Computed band gap and surface energy of films that contain aluminium

The band gap and surface energy of 15 films that contain aluminium, calculated at the PBEsol level with Quantum ESPRESSO, are listed in the table.

```
crystal           crystal structure    film  band gap (eV)  surface energy (J/m²)
AlGa2Sb3(010)                  Imm2  13.0 Å            0.5                   0.54
AlGaInSb3(100)                 Imm2   6.6 Å            0.0                   0.56
AlInAs2(11-20)                  R3m   6.2 Å            0.3                   0.68
Al2AsP(100)                  Pmn2_1   3.9 Å            2.0                   0.73
Al3As2P(100)                  I-4m2   7.9 Å            1.1                   0.85
MgAl4(010)                      P-1  14.1 Å            0.0                   0.98
ZnAl4Cu(100)                   I422   9.1 Å            0.0                   1.22
ZrAlC2(110)                  P4/mmm   6.8 Å            0.0                   1.30
Al3Ni(010)                     C2/m   4.2 Å            0.0                   1.44
AlBN2(010)                       Cm   6.8 Å            1.9                   1.56
AlGaInN3(11-20)                P3m1   9.1 Å            0.0                   1.68
AlIr(110)                 CsCl type   4.2 Å            0.0                   2.42
Ti4AlCoN2(11-20)              P-6m2   4.4 Å            0.0                   2.44
Sc3AlN4(010)                 P2_1/m   4.6 Å            1.2                   2.94
Sc2AlN3(100)                   C2/m  13.8 Å            0.6                   3.10
```

- The surface energies range from 0.54 J/m² for AlGa2Sb3(010) to 3.10 J/m² for Sc2AlN3(100).
- For the crystals considered here, band gap and surface energy vary largely independently of each other.
- Averaged over the 5 crystals that contain nitrogen, the surface energy amounts to 2.34 J/m². The average over the rest of the table is 1.07 J/m².